Calculations with PBEsol in GPAW gave the effective electron mass, band gap, density and volume per atom of 6 crystals that contain zirconium, which are collected in this table. As is usual for PBEsol, the calculated band gaps tend to fall below measured values. Some of these crystals exist only on paper, and calculations of this kind could not show whether all of them can be made.

| crystal | structure | electron mass (mₑ) | band gap (eV) | density (g/cm³) | volume per atom (Å³) |
|---|---|---|---|---|---|
| CsRbZrF6 | P3m1 | 2.994 | 7.08 | 4.27 | 18.286 |
| ZrHfTi2O8 | P422 | 2.975 | 2.98 | 6.60 | 10.350 |
| Ba3Zr2TiO9 | P4/mmm | 0.688 | 1.86 | 6.23 | 13.973 |
| Zr3Sn3N8 | R-3m | 0.524 | 1.76 | 6.62 | 13.285 |
| ZrTiGe2O6 | Pmm2 | 0.440 | 1.46 | 4.85 | 13.011 |
| ZrSiC2 | Cm | 0.609 | 0.41 | 4.53 | 13.147 |

No crystal in the table had a band gap above that of CsRbZrF6, which was 7.08 eV, or below that of ZrSiC2, which was 0.41 eV. The effective electron mass tended to follow the band gap. Crystals whose band gap was larger generally showed a larger effective electron mass. One counterexample was Zr3Sn3N8, whose band gap of 1.76 eV was larger than that of ZrSiC2, at 0.41 eV. Its effective electron mass, 0.524 mₑ, was nevertheless smaller than the 0.609 mₑ found for ZrSiC2.